# Crystals of space group P3m1 that contain selenium compared by density of states near the Fermi level, lattice parameter a and density

For 13 crystals of space group P3m1 that contain selenium, the density of states near the Fermi level, lattice parameter a and density were calculated with PBE+D3(BJ), using the unnamed plane-wave code. The results are collected in the table that follows.

| crystal | DOS within 0.2 eV of the Fermi level (states/eV per atom) | a (Å) | density (g/cm³) |
|---|---|---|---|
| VReSe2S2 | 0.90 | 3.201 | 7.3 |
| NbSnSeS3 | 0.52 | 3.479 | 5.1 |
| ReMoSe2S2 | 0.47 | 3.182 | 7.7 |
| NbWSe2S2 | 0.46 | 3.287 | 7.2 |
| VPtSe3S | 0.46 | 3.581 | 7.3 |
| NbSnSe2S2 | 0.41 | 3.574 | 5.5 |
| VAsSe2S2 | 0.40 | 3.266 | 5.0 |
| HfTaSeS3 | 0.37 | 3.494 | 7.2 |
| PtTeSe | 0.33 | 3.925 | 10.2 |
| VSn2Se2S4 | 0.30 | 3.597 | 4.9 |
| Pt2TeSe3 | 0.30 | 3.851 | 10.0 |
| ZrTeSe | 0.26 | 3.801 | 6.2 |
| HfPtSe3S | 0.11 | 3.693 | 8.1 |

Of all the entries, PtTeSe shows the largest lattice parameter a and ReMoSe2S2 the smallest: 3.925 Å against 3.182 Å. The table points to an inverse tendency: the density of states near the Fermi level mostly declines as the lattice parameter a grows. The trend fails for PtTeSe against HfPtSe3S: PtTeSe leads in lattice parameter a (3.925 Å against 3.693 Å), but its density of states near the Fermi level is higher (0.33 states/eV per atom against 0.11 states/eV per atom). Similar lattice parameters a of 3.201 Å and 3.182 Å conceal a clear difference in density of states near the Fermi level between VReSe2S2 and ReMoSe2S2: 0.90 states/eV per atom compared with 0.47 states/eV per atom. A mean lattice parameter a of 3.435 Å is found for the 10 entries that contain sulfur, compared with 3.859 Å for the rest.